**Elastic constant C33 and bulk modulus across crystals of space group P-3m1**

We look at 16 crystals of space group P-3m1. Their elastic constant C33 and bulk modulus were calculated with PET-OMAD-S. The code was UPET.

```
crystal       C33 (GPa)  bulk modulus (GPa)
TaNbC2            613.3              286.50
Hf2TiC3           424.2              229.61
HfMo2N3           410.0              318.46
Zr3Hf3Al6C10      351.7              195.42
ScIn2N3           325.9              177.15
CrW2O9            315.8              223.72
HfTaAlC           270.6              153.28
Ti4W5             263.3              185.93
Sr2CaO3           171.6               95.37
Lu2MgC2           169.2              118.13
ZrCu2N2           158.0              177.89
Ga3Cu2            139.9               83.70
Li13Ge5           108.3               34.08
La3C2I             94.2               72.47
Sr2CaTe3           56.6               36.39
MgTl2C2            56.0               62.41
```

The elastic constant C33 ranges from 56.0 GPa for MgTl2C2 to 613.3 GPa for TaNbC2. There is a tendency here. A higher bulk modulus mostly means a higher elastic constant C33. The tendency does not hold for Ti4W5 and ScIn2N3. The bulk modulus is 185.93 GPa for Ti4W5 and 177.15 GPa for ScIn2N3. The elastic constant C33 is 263.3 GPa for Ti4W5 and 325.9 GPa for ScIn2N3, so lower for Ti4W5. 4 crystals here contain hafnium. Their mean elastic constant C33 is 364.1 GPa. For the others, it is 206.0 GPa.